## Computed defect formation energy and maximum gap near the Fermi level for nitrogen vacancies in crystals that contain nitrogen

Calculations with PBE, carried out in CP2K, provide the defect formation energy and maximum gap near the Fermi level of the 10 nitrogen vacancies in crystals that contain nitrogen listed in the table below.

| crystal | crystal structure | defect | defect formation energy (eV) | max. gap near the Fermi level (eV) |
|---|---|---|---|---|
| Al3InN4 | Pm | N vacancy (site 3 of 4), cell of 31 atoms | 4.049 | 2.354 |
| Si3Ge3N8 | P-6 | N vacancy (next to 3 Ge), cell of 27 atoms | 2.632 | 1.529 |
| ScAl2InN4 | P2/m | N vacancy (next to 3 Al, 1 In and 2 Sc), cell of 31 atoms | 3.190 | 1.422 |
| GaInN2 | P3m1 | N vacancy (next to 1 Ga and 3 In), cell of 35 atoms | 1.256 | 0.991 |
| ScGaN2 | R-3m | N vacancy, cell of 27 atoms | 3.178 | 0.846 |
| GaIn3N4 | P3m1 | N vacancy (site 2 of 4), cell of 31 atoms | 1.184 | 0.684 |
| Al2GaIn3N6 | P3m1 | N vacancy (next to 1 Al and 3 In), cell of 35 atoms | 1.581 | 0.625 |
| AlGaIn5N7 | R3m | N vacancy (site 4 of 7), cell of 41 atoms | 1.360 | 0.316 |
| GaIn5N6 | P3m1 | N vacancy (site 2 of 6), cell of 35 atoms | 1.293 | 0.294 |
| ScN | rock salt | N vacancy, cell of 31 atoms | -0.539 | 0.268 |

In most cases, a larger maximum gap near the Fermi level is accompanied by a higher defect formation energy. The tendency does not hold for the N vacancy in GaInN2 and the N vacancy in Al2GaIn3N6. The maximum gap near the Fermi level is 0.991 eV for the N vacancy in GaInN2 and 0.625 eV for the N vacancy in Al2GaIn3N6, but the defect formation energy of the N vacancy in GaInN2, 1.256 eV, is lower than the 1.581 eV of the N vacancy in Al2GaIn3N6. Averaged over the 6 crystals that contain gallium, the maximum gap near the Fermi level is 0.626 eV. For the others, the mean is 1.393 eV. Among these crystals, the maximum gap near the Fermi level is largest for the N vacancy in Al3InN4 (2.354 eV) and smallest for the N vacancy in ScN (0.268 eV). The defects considered are neutral. Their energies are given for atoms exchanged with the pure elements.